Computed effective electron mass and band gap of crystals that contain selenium

Calculations with LDA in PySCF supplied the effective electron mass and band gap shown here for 7 crystals that contain selenium. All crystal structures had been relaxed with rVV10 before these calculations. Values of mean atomic mass follow from the formula alone.

```
crystal            electron mass (mₑ)  band gap (eV)  mean atomic mass (u)
Ge4TeSeS2 (Pm)                   0.25          0.713                    70
Ge2TeSe (Pmc2_1)                 0.18          0.427                    88
WMo3Se8 (P-6m2)                  0.61          0.764                    92
Sn4TeSeS2 (Pm)                   0.35          0.543                    93
MoTeSe (P6_3mc)                  0.59          0.632                   101
GeSb2Te2Se2 (R3m)                0.12          0.311                   104
Pb4TeSeS2 (Pm)                   0.23          0.333                   137
```

Among all entries, WMo3Se8 shows the largest band gap (0.764 eV) and GeSb2Te2Se2 the smallest (0.311 eV). As a rule, though not always, the entries with a larger effective electron mass also show a larger band gap. Consider Sn4TeSeS2 and Ge4TeSeS2. Although the effective electron mass of Sn4TeSeS2 is larger (0.35 mₑ against 0.25 mₑ), its band gap is smaller: 0.543 eV against 0.713 eV. For Ge4TeSeS2 0.713 eV, Sn4TeSeS2 0.543 eV, Pb4TeSeS2 0.333 eV, where one element moves down its group, the band gap goes down at every step.